This section collects change in volume per atom and maximum gap near the Fermi level for 12 point defects in crystals that contain sulfur. The values are results of GFN1-xTB calculations carried out with tblite.

| crystal | crystal structure | defect | change in volume (%) | max. gap near the Fermi level (eV) |
|---|---|---|---|---|
| WMoSe3S | P3m1 | Cr-doped, cell of 24 atoms | -2.8 | 0.29 |
| WMo3Se6S2 | Cm | Cr-doped, cell of 24 atoms | -2.9 | 0.49 |
| W4Se5S3 | Cm | As-doped, cell of 24 atoms | -2.8 | 0.75 |
| MoSeS | Pm | Sb-doped, cell of 24 atoms | -3.4 | 0.75 |
| WSeS | C2/m | P-doped, cell of 24 atoms | -2.1 | 0.76 |
| WMoSeS3 | Pm | P-doped, cell of 24 atoms | -2.1 | 0.83 |
| W4Se3S5 | P3m1 | Mo-doped, cell of 36 atoms | 0.2 | 0.83 |
| WMo2Se3S3 | Cm | 16.7% P | -1.8 | 0.84 |
| W3MoSe4S4 | P-6m2 | P-doped, cell of 36 atoms | -0.9 | 0.97 |
| W4SeS7 | P3m1 | As-doped, cell of 48 atoms | -1.4 | 1.04 |
| W2SeS3 | P3m1 | Te-doped, cell of 24 atoms | 1.5 | 1.35 |
| MoS2 | P6_3/mmc | W-doped, +0.75% biaxial strain in the (0001) plane, cell of 24 atoms | -0.2 | 1.49 |

There is a general tendency for the maximum gap near the Fermi level to be larger in crystals whose change in volume per atom is larger. Not every pair follows the rule. For Mo-doped W4Se3S5 the change in volume per atom is 0.2 % and for As-doped W4SeS7 it is -1.4 %, yet the maximum gap near the Fermi level of Mo-doped W4Se3S5 (0.83 eV) is smaller than that of As-doped W4SeS7 (1.04 eV). The change in volume per atom ranges from -3.4 % for Sb-doped MoSeS to 1.5 % for Te-doped W2SeS3.